This table gives calculated values of the formation energy, band gap and volume per atom for 11 crystals that contain oxygen. All values come from LDA calculations run in Quantum ESPRESSO. Keep in mind that LDA usually underestimates volumes a little, so the densities come out slightly high.

```
crystal      structure  formation energy (eV/atom)  band gap (eV)  volume per atom (Å³)
Al2O3             C2/m                     −3.3844           4.77                 9.218
Li2NbOsO6           R3                     −2.2584           0.00                10.001
ZnAlInO4           R3m                     −2.3713           1.97                10.860
La2MgGeO6          R-3                     −3.2414           4.42                11.301
La2ScAlO6       P4/mmm                     −3.7124           2.85                11.618
Na4TaNb3O12      Im-3m                     −2.8375           1.79                12.019
SiO2            P3_221                     −3.1554           5.95                12.120
Sr2ZrTiO6       P4/mmm                     −3.5854           2.38                12.607
LiLaSb2O7        I-4m2                     −2.1850           0.31                13.227
BaNaZrNbO6       F-43m                     −3.2421           2.35                13.251
Mo2As2O           R-3m                     −0.2470           0.00                19.132
```

In most cases, the crystals whose formation energy is higher are those whose band gap is smaller. SiO2 and Sr2ZrTiO6 go against this tendency. The formation energy is −3.1554 eV/atom for SiO2 and −3.5854 eV/atom for Sr2ZrTiO6, so it is higher for SiO2, but the band gap of SiO2 is larger: 5.95 eV compared with 2.38 eV. The tendency is broken once more by Al2O3 and La2ScAlO6. Although the formation energy of Al2O3 is higher (−3.3844 eV/atom against −3.7124 eV/atom), the band gap of Al2O3 is larger, with 4.77 eV against 2.85 eV.